None of the numbers below were measured. The longitudinal speed of sound and lattice parameter b of these 8 crystals of space group Ama2 were calculated with SevenNet-0 in SevenNet.

| crystal | longitudinal speed of sound (km/s) | b (Å) |
|---|---|---|
| Cr2PtW | 4.66 | 7.0356 |
| Zn2SiSnAs4 | 3.80 | 8.1573 |
| CuAgHgSnSe4 | 2.77 | 8.3135 |
| ReW2Mo | 5.21 | 7.1026 |
| MgZnSn2As4 | 3.66 | 8.4701 |
| Nb2VNi | 5.64 | 7.0434 |
| Zn2AlCuTe4 | 3.61 | 8.6472 |
| Zn2SnPbAs4 | 3.37 | 8.3448 |

The longitudinal speed of sound generally moves against the lattice parameter b. Crystals with a larger lattice parameter b mostly show a lower longitudinal speed of sound, even if not all of them do. MgZnSn2As4 and CuAgHgSnSe4 go against this trend. MgZnSn2As4 has the larger lattice parameter b (8.4701 Å against 8.3135 Å), yet its longitudinal speed of sound is higher, at 3.66 km/s against 2.77 km/s.